## Lattice parameter a and minimum direct gap in crystals of space group Cmmm

This table gives calculated values of the lattice parameter a and minimum direct gap for 8 crystals of space group Cmmm. The calculations were carried out with PW91 in GPAW 26.7.0.

| crystal | a (Å) | minimum direct gap (eV) |
|---|---|---|
| YSc2F9 | 5.870 | 6.3 |
| Sc2BiF9 | 5.949 | 4.6 |
| SiGeO4 | 6.135 | 2.6 |
| HfSiO4 | 6.398 | 1.8 |
| HfGeO4 | 6.582 | 1.4 |
| Na2YTe2F | 8.358 | 1.3 |
| TiGeO4 | 6.468 | 1.2 |
| TiSiO4 | 6.298 | 1.1 |

The minimum direct gap ranges from 1.1 eV for TiSiO4 to 6.3 eV for YSc2F9. As a rule, though not without exceptions, the crystals whose lattice parameter a is larger are those whose minimum direct gap is smaller. Not every pair follows this rule. With 6.582 Å against 6.298 Å, HfGeO4 has a larger lattice parameter a than TiSiO4, but its minimum direct gap is larger: 1.4 eV compared with 1.1 eV. The mean minimum direct gap is 1.6 eV among the 5 crystals that contain oxygen and 4.1 eV among those that do not.